For this part of the report, 11 crystals that contain selenium were calculated with PET-MAD-S 1.6 in UPET 0.3.1, and their density and mean nearest-neighbour distance are given in the table. No calculation was needed for the mean atomic mass, as it was obtained from the formula of each crystal.

```
crystal             density (g/cm³)  mean nearest-neighbour distance (Å)  mean atomic mass (u)
BiSb3Te4Se2 (Imm2)              6.7                                 3.00                124.26
KAg3Se2 (C2/m)                  5.9                                 2.75                 86.77
Sn3Te2Se (I4/mmm)               6.2                                 3.07                115.05
Be3Cd3SeS5 (P3m1)               4.2                                 2.24                 50.29
MgZnSe2 (P6_3mc)                4.2                                 2.49                 61.91
Cu2AuAsSe4 (P-42m)              6.5                                 2.43                 89.36
Al4Cd2Se5S3 (Cm)                4.5                                 2.50                 58.84
Zn6TeSe3S2 (P3m1)               5.0                                 2.41                 68.41
In2Ag2Se3S (C2)                 5.5                                 2.54                 89.29
ZnBeSe2 (I-42d)                 4.9                                 2.29                 58.08
Cd8Se3S5 (Pm)                   5.1                                 2.56                 81.03
```

For the 3 crystals that contain cadmium, the mean density came to 4.6 g/cm³, compared with 5.6 g/cm³ for all the others. I found that a higher density usually went together with a higher mean atomic mass. This did not hold for ZnBeSe2 and MgZnSe2. The density of ZnBeSe2 was higher, 4.9 g/cm³ against 4.2 g/cm³, yet its mean atomic mass was lower, 58.08 u against 61.91 u. The volume per atom explained why MgZnSe2 was less dense than ZnBeSe2 despite its heavier atoms: it was 24.525 Å³ for MgZnSe2 against 19.732 Å³ for ZnBeSe2.